# Single layers: effective hole mass, electron affinity and effective electron mass

The table lists the effective hole mass, electron affinity and effective electron mass of 7 single layers. All values were calculated with LDA in CP2K 2026.2. All geometries had been optimized with PBE+D3(BJ) before this work.

```
crystal   hole mass (mₑ)  electron affinity (eV)  electron mass (mₑ)
YCl3                 2.8                     3.8                 2.0
PbI2                 1.0                     4.1                 0.3
ZnCd3Se4             0.6                     4.2                 0.3
ZnGa2S4              0.6                     4.3                 0.2
Sb2Te3               0.5                     4.3                 0.1
BiSbTe3              0.3                     4.5                 0.1
CrSiTe3              0.3                     4.7                 0.6
```

The electron affinity largely runs against the effective hole mass. Crystals with a larger effective hole mass mostly show a smaller electron affinity. The 3 crystals that contain tellurium have a mean effective hole mass of 0.4 mₑ. The others have a mean of 1.2 mₑ.